Calculated density and volume per atom are given for 16 crystals that contain scandium. The calculations were done with PBE in the unnamed plane-wave code. No calculation gives the mean atomic mass. It is read from the formula.

| crystal | density (g/cm³) | volume per atom (Å³) | mean atomic mass (u) |
|---|---|---|---|
| Sc3Al2 (P-6m2) | 2.9 | 21.62 | 37.77 |
| LaScN2 (P4/mmm) | 5.7 | 15.49 | 52.97 |
| Sc3AuB (P6_3/mmc) | 6.2 | 18.44 | 68.53 |
| La3ScAs4 (Pm-3m) | 5.7 | 27.84 | 95.17 |
| ScB2P3 (P3m1) | 3.2 | 13.73 | 26.58 |
| ScRu3 (I4/mmm) | 9.5 | 15.15 | 87.04 |
| ScPb2 (P6/mmm) | 9.0 | 28.24 | 153.12 |
| ScW (P6/mmm) | 9.9 | 19.21 | 114.40 |
| ScIn4 (P-43m) | 5.2 | 31.95 | 100.85 |
| ScSi5 (P-4m2) | 2.3 | 22.74 | 30.90 |
| ScRe3 (I4/mmm) | 15.6 | 16.03 | 150.90 |
| ScZr4O (F-43m) | 3.9 | 30.21 | 70.98 |
| ScAl4 (P6_3/mmc) | 2.8 | 18.20 | 30.58 |
| ScTa2 (P6/mmm) | 11.3 | 19.91 | 135.62 |
| ScIn2Se2 (P-3m1) | 5.4 | 26.58 | 86.51 |
| K3ScSi (P6/mmm) | 1.3 | 48.66 | 38.07 |

On the whole, the density is higher in crystals whose mean atomic mass is higher. The trend is not without exceptions. ScIn4 is an exception. Its mean atomic mass is higher than that of Sc3AuB (100.85 u against 68.53 u). Yet its density, 5.2 g/cm³, is lower than that of Sc3AuB, 6.2 g/cm³. ScIn4 is less dense than Sc3AuB, although its atoms are heavier. This is explained by the room they take up. The volume per atom is 31.95 Å³ for ScIn4, against 18.44 Å³ for Sc3AuB. Since density is mean atomic mass divided by volume per atom, the larger volume accounts for the difference. The tendency is likewise broken by K3ScSi and ScB2P3. For K3ScSi, a mean atomic mass of 38.07 u is obtained. For ScB2P3, 26.58 u is obtained. So K3ScSi has the higher mean atomic mass. Its density of 1.3 g/cm³ is still lower than that of ScB2P3 (3.2 g/cm³). The lower density of K3ScSi is explained by volume per atom alone. Each atom of K3ScSi takes up 48.66 Å³, while each atom of ScB2P3 takes up 13.73 Å³. This outweighs the higher atomic mass of K3ScSi, since density is mean atomic mass over volume per atom.